Point defects in crystals that contain sulfur and their calculated outward shift of the neighbours, maximum shift of a host atom and maximum gap near the Fermi level

The table lists the outward shift of the neighbours, maximum shift of a host atom and maximum gap near the Fermi level of 10 point defects in crystals that contain sulfur. All values were calculated with PBEsol in VASP 6.6.1.

```
crystal     crystal structure                                                                              defect  mean outward shift of neighbours (Å)  max. shift of a host atom (Å)  max. gap near the Fermi level (eV)
CdS                 rock salt                                                  Cd-on-S antisite, cell of 32 atoms                                   0.2                           0.15                               0.238
Zn3P2S8                 P-4n2                                           S vacancy (3-fold site), cell of 25 atoms                                   0.1                           1.10                               1.784
Zn2SeS                  P-4m2         Se-on-S antisite, −0.8% biaxial strain in the (001) plane, cell of 32 atoms                                   0.1                           0.09                               1.549
NaS                  P6_3/mmc  Na vacancy (site 1 of 2), +1% biaxial strain in the (0001) plane, cell of 31 atoms                                   0.1                           0.16                               1.364
WS2                         –                                            S-on-W antisite, sheet, cell of 36 atoms                                   0.0                           0.09                               0.612
Sn4TeS7                   R3m                           S-on-Sn antisite (next to 5 S and 1 Te), cell of 24 atoms                                   0.0                           0.30                               0.282
TiSn3SeS7                  Cm                                   Se-on-Sn antisite (next to 6 S), cell of 24 atoms                                  −0.1                           0.09                               0.297
Mg3CdS4                   R3m        Mg-on-Cd antisite, −1.5% biaxial strain in the (111) plane, cell of 32 atoms                                  −0.1                           0.07                               2.742
Zn2Cd2Se3S                 Pm                                    S-on-Se antisite (site 3 of 3), cell of 32 atoms                                  −0.1                           0.10                               0.841
Cd3SeS2                  P3m1                                           S vacancy (site 1 of 4), cell of 35 atoms                                  −0.4                           0.82                               0.686
```

No crystal in the table has a maximum gap near the Fermi level above that of the Mg-on-Cd antisite in Mg3CdS4, which is 2.742 eV. None has a maximum gap near the Fermi level below that of the Cd-on-S antisite in CdS, which is 0.238 eV. No clear link between the maximum shift of a host atom and the maximum gap near the Fermi level appears in this table.